All values below are calculated results, not measurements: electron affinity and band gap of 16 films that contain zinc, obtained with HSE06 using the unnamed code. The input structures are PBEsol-relaxed.

\begin{tabular}{lrrrr}
\hline
crystal & crystal structure & film & electron affinity (eV) & band gap (eV) \\
\hline
ZnSnF6(10-10) & R-3 & 7.6 Å & 5.766 & 4.287 \\
ZnBeGeSnP4(100) & I-4 & 13.5 Å & 4.712 & 0.503 \\
ZnCd3Ge4N8(010) & – & 14 Å, Zn at the surface & 4.595 & 2.245 \\
ZnHgTeSe(11-20) & R3m & 8.6 Å & 4.051 & 1.729 \\
MgZnCdP2(11-20) & – & 8 Å, Cd at the surface & 3.610 & 1.013 \\
Zn4HgTe2Se3(11-20) & R3m & 8.3 Å & 3.543 & 2.225 \\
ZnHgSeS(11-20) & P3m1 & 4.0 Å & 3.480 & 2.935 \\
MgZnBeP2(11-20) & – & 8 Å, Be at the surface & 3.449 & 1.915 \\
MgZnSe2(11-20) & R3m & 12.2 Å & 3.387 & 3.184 \\
MgZn2P2(11-20) & – & 8 Å, Zn at the surface & 3.318 & 1.661 \\
MgZn4Se4S(11-20) & R3m & 6.0 Å & 3.237 & 3.137 \\
MgZnO2(010) & C2/m & 6.0 Å & 3.157 & 2.573 \\
Sr2ZnAsP(100) & Cmc2\_1 & 6.3 Å & 3.070 & 0.758 \\
K2ZnCdBi2(11-20) & P-6m2 & 9.6 Å & 3.007 & 1.145 \\
ScZnInO4(11-20) & R3m & 8.5 Å & 2.870 & 3.437 \\
Mg2ZnO3(11-20) & P-3m1 & 7.5 Å & 2.759 & 2.699 \\
\hline
\end{tabular}

Sorted by electron affinity, the band gap values are scattered without a clear pattern. The largest electron affinity in the table belongs to ZnSnF6(10-10) (5.766 eV), the smallest to Mg2ZnO3(11-20) (2.759 eV).